A comparison of lattice parameter a and formation energy across crystals of space group P-6 that contain germanium

For this report I calculated the lattice parameter a and formation energy of 6 crystals of space group P-6 that contain germanium, using PBE in SIESTA, and the results are gathered in the table below. Unlike the other columns, the mean atomic mass comes straight from the formula rather than from the calculations.

```
crystal      mean atomic mass (u)   a (Å)  formation energy (eV/atom)
Ni3Ir3Si2Ge                    98  5.9996                      -0.420
Ni3Pd3Si2Ge                    69  6.2395                      -0.559
Ni3Pt3Si2Ge                    99  6.2747                      -0.547
CaCdGeSe3                      77  7.0934                      -0.712
CaHgGeSe3                      92  7.1204                      -0.571
Si3Ge3N8                       30  7.9297                      -0.598
```

Broadly speaking, the formation energy falls as the lattice parameter a rises, though there are some exceptions. One exception concerns Ni3Pt3Si2Ge and Ni3Pd3Si2Ge. The lattice parameter a is larger for Ni3Pt3Si2Ge (6.2747 Å) than for Ni3Pd3Si2Ge (6.2395 Å), while the formation energy of Ni3Pt3Si2Ge, at -0.547 eV/atom, is higher than that of Ni3Pd3Si2Ge, at -0.559 eV/atom. Looking at the lattice parameter a, the two ends of the range are Si3Ge3N8 at 7.9297 Å and Ni3Ir3Si2Ge at 5.9996 Å. For the 3 crystals that contain nickel, the average lattice parameter a comes to 6.1713 Å, against 7.3812 Å for the remaining crystals.